Crystals of space group P4/mmm: calculated elastic constant C13, bulk modulus and mean nearest-neighbour distance

For 11 crystals of space group P4/mmm, the elastic constant C13, bulk modulus and mean nearest-neighbour distance were calculated with PET-MAD-S 1.6 in UPET and are given in the table. The mean atomic mass is given by the composition and needs no calculation.

```
crystal    C13 (GPa)  mean atomic mass (u)  bulk modulus (GPa)  mean nearest-neighbour distance (Å)
Pt5SnPb        130.8                   186              151.19                                 2.81
Cs2AuSbI6       12.4                   135               20.41                                 3.19
Cs2GeSnI6        6.2                   122               16.76                                 3.25
Rb2AgSbI6        9.2                   116               18.04                                 3.16
TiAl2W         108.2                    71              147.14                                 2.77
LiSb            17.3                    64               41.38                                 3.10
LaSc2S4Br       32.7                    55               54.08                                 2.59
Rb2NaBiF6       12.6                    52               37.86                                 2.36
BaSrF4          45.3                    50               65.71                                 2.56
RbNaF2          14.3                    37               35.73                                 2.65
Li2ClF          24.0                    17               43.21                                 2.30
```

Pt5SnPb has the highest bulk modulus in the set, 151.19 GPa, while Cs2GeSnI6 has the lowest bulk modulus, 16.76 GPa. As a tendency, the elastic constant C13 increases with the bulk modulus. Compared with RbNaF2, Rb2NaBiF6 goes against the tendency. Its bulk modulus is higher (37.86 GPa against 35.73 GPa), but its elastic constant C13 is lower (12.6 GPa against 14.3 GPa). Averaged over the 3 crystals that contain iodine, the bulk modulus is 18.40 GPa. The remaining crystals average 72.04 GPa.